Values of band gap and mean nearest-neighbour distance in crystals of space group C2

The table lists the band gap and mean nearest-neighbour distance of 12 crystals of space group C2, calculated with PBEsol in VASP. Calculations of this kind do not establish whether all of these crystals can be synthesized, and some of them exist only as theoretical structures.

\begin{tabular}{lrr}
\hline
crystal & band gap (eV) & mean nearest-neighbour distance (Å) \\
\hline
In2CoAuSn6 & 0.0 & 2.672 \\
GaSbTe2Se & 0.0 & 2.672 \\
Ba4Si7Ge & 0.0 & 2.669 \\
CdAg2SnTe2Se2 & 0.0 & 2.647 \\
Ga2In4Sb3As3 & 0.0 & 2.578 \\
Cd2Ge2Bi3P & 0.0 & 2.551 \\
Si5Sn7 & 0.2 & 2.538 \\
Al2Ga2In2SbAs5 & 0.3 & 2.513 \\
Mg2Hg2Ge3PbAs8 & 0.0 & 2.502 \\
AlGa2InP4 & 1.5 & 2.383 \\
Sc2AlInN4 & 1.5 & 2.145 \\
Cu5Au3O4 & 0.3 & 1.884 \\
\hline
\end{tabular}

In most pairs of crystals, the one whose band gap is larger has the smaller mean nearest-neighbour distance. Take Si5Sn7 and Mg2Hg2Ge3PbAs8. The band gap of Si5Sn7 is larger, 0.2 eV against 0.0 eV, but its mean nearest-neighbour distance, 2.538 Å, is larger than that of Mg2Hg2Ge3PbAs8, 2.502 Å.